This page collects the density and lattice parameter a of 6 crystals of space group Fd-3m, as calculated with CHGNet 0.3.0+D3(BJ) in the chgnet package. Unlike the other columns, the mean atomic mass comes straight from the formula rather than from the calculations.

```
crystal	density (g/cm³)	a (Å)	mean atomic mass (u)
Sb2O3	5.981	10.90	58.30
Bi2O3	8.814	11.20	93.19
SiO2	1.936	7.44	20.03
As2O3	4.195	10.78	39.57
GeO2	2.755	7.96	34.88
SnO2	2.829	8.91	50.24
```

Bi2O3 has the highest density in the table, at 8.814 g/cm³, while SiO2 has the lowest density, at 1.936 g/cm³. Sorting the crystals by lattice parameter a gives exactly the same order as sorting them by density, with no exceptions. The series As2O3 4.195 g/cm³, Sb2O3 5.981 g/cm³, Bi2O3 8.814 g/cm³ changes a single element down a group, and the density rises with each step.